Band gaps for a set of crystals that contain phosphorus

Listed: band gaps of 14 crystals that contain phosphorus, computed with HSE06 in VASP 6.6.1. The geometries used here come from an earlier relaxation with PBEsol. No calculation was needed for the mean atomic mass, which follows directly from the formula.

```
crystal     structure  band gap (eV)  mean atomic mass (u)
TaNbP2             Cm           0.00                  84.0
AlSbAsP          Pmm2           0.00                  63.7
La2PSe         P4/mmm           0.00                  96.9
GaIn3SbP3        Pmm2           0.57                  78.6
Ga2InSb2P        P3m1           0.69                  88.1
AlIn3Sb2P2         Cm           0.69                  84.6
In3AgP2Te2      P-4m2           0.81                  96.2
Ga4Sb2AsP          Cm           1.05                  78.5
Mg3AsP           Cmme           1.13                  35.8
SrP             P-62m           1.20                  59.3
LiIn3P2Te2      P-4m2           1.62                  83.6
AlGa2In2P5        R3m           1.82                  55.1
B4AsP3          I-42m           1.90                  26.4
AlGa3P4         P-43m           2.27                  45.0
```

- TaNbP2 and LiIn3P2Te2 have nearly the same mean atomic mass (84.0 u and 83.6 u), but their band gap differs clearly: 0.00 eV against 1.62 eV.
- A tendency is seen: as the mean atomic mass rises, the band gap mostly falls.
- Against this trend, the band gap of In3AgP2Te2 (0.81 eV) is larger than that of AlSbAsP (0.00 eV), even though the mean atomic mass of In3AgP2Te2 (96.2 u) is higher than that of AlSbAsP (63.7 u).